Calculated outward shift of the neighbours and defect formation energy of phosphorus vacancies

The table below lists the outward shift of the neighbours and defect formation energy of 9 phosphorus vacancies, calculated with PBEsol in the unnamed code.

| crystal | crystal structure | defect | mean outward shift of neighbours (Å) | defect formation energy (eV) |
|---|---|---|---|---|
| InBP2 | P3m1 | P vacancy (4-fold site), cell of 35 atoms | 0.286 | -0.47 |
| Ca3Zn2Cu2P4 | P-3m1 | P vacancy (3-fold site), cell of 32 atoms | 0.021 | 4.18 |
| Sc7P3 | P6_3mc | P vacancy, cell of 39 atoms | -0.014 | 0.72 |
| GaInAsP | Pmm2 | P vacancy (next to 4 Ga), cell of 23 atoms | -0.088 | 2.69 |
| Ga2AsP | Pm | P vacancy (site 2 of 3), cell of 23 atoms | -0.104 | 3.07 |
| Al2In2PN3 | Cm | P vacancy, cell of 31 atoms | -0.149 | 2.17 |
| CaZnNiP2 | I-4m2 | P vacancy, cell of 24 atoms | -0.216 | 0.24 |
| In4PN3 | P-43m | P vacancy, cell of 31 atoms | -0.230 | 0.93 |
| AlGa2SbP2 | Imm2 | P vacancy (next to 4 Ga), −2.25% biaxial strain in the (001) plane, cell of 29 atoms | -0.390 | 2.82 |

No crystal in the table exceeds the defect formation energy of the P vacancy in Ca3Zn2Cu2P4, which is 4.18 eV, and none falls below that of the P vacancy in InBP2, which is -0.47 eV. For the crystals listed, the defect formation energy gives no reliable indication of the outward shift of the neighbours. The mean defect formation energy is 2.86 eV for the 3 crystals that contain gallium and 1.29 eV for all other crystals in the table.

The defects are neutral, and each energy is referenced to the pure elements as the source or sink of the exchanged atoms.